**Calculated values of work function and density of states near the Fermi level for films with (001) faces**

The following table collects the calculated work function and density of states near the Fermi level of 14 films with (001) faces. The calculations were carried out in SIESTA at the PBE level. The crystal structures had previously been relaxed with PBEsol.

| crystal | crystal structure | film | work function (eV) | DOS within 0.2 eV of the Fermi level (states/eV per atom) |
|---|---|---|---|---|
| HfN(001) | rock salt | 13.6 Å | 1.923 | 0.265 |
| Sr2CrO4(001) | I4/mmm | 12.5 Å | 2.177 | 0.390 |
| Hf2Ti3N5(001) | Immm | 22.9 Å | 2.944 | 0.457 |
| W(001) | bcc | 7.9 Å | 3.577 | 1.161 |
| TiTa2Si6(001) | C222 | 13.1 Å | 3.945 | 0.578 |
| Ag(001) | fcc | 8.1 Å | 3.998 | 0.252 |
| PtSn4(001) | Ccce | 12.8 Å | 4.090 | 0.453 |
| Ni2SiGe(001) | P2_1/m | 17.0 Å | 4.264 | 0.348 |
| Ru2Si(001) | Pnma | 11.1 Å | 4.470 | 0.825 |
| TaW2(001) | Fmmm | 20.3 Å | 4.487 | 0.534 |
| FeCo(001) | Imma | 7.9 Å | 4.657 | 0.740 |
| PdSbSe(001) | P2_13 | 9.5 Å | 4.667 | 0.417 |
| MoP4(001) | C2/c | 10.8 Å | 4.845 | 0.293 |
| NiB(001) | Cmcm | 10.4 Å | 5.083 | 0.289 |

Of all crystals listed, W(001) has the highest density of states near the Fermi level (1.161 states/eV per atom) and Ag(001) the lowest (0.252 states/eV per atom). Within this table, the work function and the density of states near the Fermi level show no clear relation.